**Computed densities of states near the Fermi level for a set of crystals of three elements**

This entry collects densities of states near the Fermi level for 17 crystals of three elements. The values come from PW91 calculations carried out in SIESTA. Before these calculations, the structures had been relaxed using PBEsol. The mean atomic mass given for each crystal follows from its formula alone.

```
crystal	structure	mean atomic mass (u)	DOS within 0.2 eV of the Fermi level (states/eV per atom)
LaInPt4	F-43m	172	0.46
HfWN2	P4/mmm	98	0.50
Cu2AgSn	Pmmn	88	0.25
CoNiMo2	Pmmm	77	0.76
ZrHfC2	P-6m2	73	0.14
NbCo4Mo	F-43m	71	1.80
HfCo2Si2	I4/mmm	71	0.50
KCo2Se2	I4/mmm	63	0.75
TiMo3N2	Imm2	61	0.38
NaHfAl4	Pm	52	0.49
GaNi3C	Pm-3m	52	0.45
CoPd2Si6	I4/mmm	49	0.23
Li2VSe2	Fmm2	45	0.51
MgHfH3	Cmcm	41	0.24
VMnC	I-4m2	39	0.83
ZrTi4N5	I4/m	35	0.43
Sc3CoC4	Immm	30	0.37
```

The density of states near the Fermi level is highest for NbCo4Mo, at 1.80 states/eV per atom, and lowest for ZrHfC2, at 0.14 states/eV per atom. Knowing the density of states near the Fermi level of a crystal in this set gives little indication of its mean atomic mass. Crystals that contain molybdenum, of which there are 3, have a mean density of states near the Fermi level of 0.98 states/eV per atom. The rest average 0.44 states/eV per atom.